Consider the 10 point defects in crystals that contain boron in the table below, whose substitution energy and density of states near the Fermi level have been obtained from PBEsol calculations run in the unnamed code.

```
crystal,crystal structure,defect,substitution energy (eV),DOS within 0.4 eV of the Fermi level (states/eV per atom)
Mo3B2,P4/mbm,"Nb-doped, cell of 30 atoms",-0.229,0.519
AlB2,P6/mmm,"Ge-doped, cell of 24 atoms",2.222,0.124
TiB2,P6/mmm,"Zr-doped, cell of 54 atoms",0.674,0.134
ScB2,P6/mmm,"P-doped, cell of 24 atoms",-0.395,0.282
YB6,Pm-3m,"Ta-doped, cell of 28 atoms",4.332,0.176
UReB4,Cmmm,"Hf-doped, cell of 24 atoms",-0.130,0.622
FeCo3B4,Pm,"Mn-doped, cell of 32 atoms",0.120,0.638
RuB2,Pmmn,"Al-doped, cell of 24 atoms",2.042,0.272
MoB2,R-3m,"W-doped, cell of 24 atoms",0.263,0.290
TaB2,P6/mmm,"Ti-doped, cell of 24 atoms",-1.542,0.301
```

The substitution energy is highest for Ta-doped YB6, at 4.332 eV, and lowest for Ti-doped TaB2, at −1.542 eV. The density of states near the Fermi level and the substitution energy tend to move in opposite directions: where the density of states near the Fermi level is higher, the substitution energy is usually lower. A case that runs against it is Mn-doped FeCo3B4, whose density of states near the Fermi level of 0.638 states/eV per atom exceeds the 0.282 states/eV per atom of P-doped ScB2, while its substitution energy of 0.120 eV is higher than the value for P-doped ScB2, −0.395 eV. All defects considered here are neutral, and their energies are given for atoms exchanged with the pure elements.